Collected below are 16 films that contain copper and their mean nearest-neighbour distance and work function, each value the result of a PBEsol calculation in Quantum ESPRESSO.

```
crystal          crystal structure                     film  mean nearest-neighbour distance (Å)  work function (eV)
Ba2CuO3(001)                     –  13 Å, Ba at the surface                               2.1813                 1.7
NiCu(11-20)                   R-3m                    3.7 Å                               2.3653                 4.6
ZnNi2Cu(110)               Heusler                    6.0 Å                               2.4020                 5.0
Cu4Pt(10-11)                  R-3m                    4.5 Å                               2.4343                 4.8
Co2Cu(001)                       –  10 Å, Cu at the surface                               2.4356                 4.7
AlCu(100)                     C2/m                   10.8 Å                               2.4431                 4.1
Al2NiCu(110)                P4/mmm                    4.1 Å                               2.4636                 4.8
NiCuRu2(11-20)                R-3m                    6.5 Å                               2.4680                 4.7
NiCuSb2(11-20)               P-3m1                    8.1 Å                               2.5025                 4.6
ZnCu(110)                CsCl type                   12.4 Å                               2.5106                 4.8
CoCu3Sn4(10-10)              P-3m1                    7.0 Å                               2.5346                 4.2
Cu2AgIr(001)                     –   9 Å, Ir at the surface                               2.5428                 5.5
Cu3Ag(111)              Cu3Au type                    8.6 Å                               2.5589                 4.9
Al6CuRu2(100)                 C2/m                   12.5 Å                               2.5632                 4.0
SrZnCuGe2(100)               I-4m2                    8.5 Å                               2.5913                 3.8
Cu2Au(111)                       –   7 Å, Cu at the surface                               2.6392                 4.7
```

Cu2AgIr(001) tops the list for work function with 5.5 eV, while Ba2CuO3(001) comes last with 1.7 eV. No clear pattern links mean nearest-neighbour distance and work function among these crystals.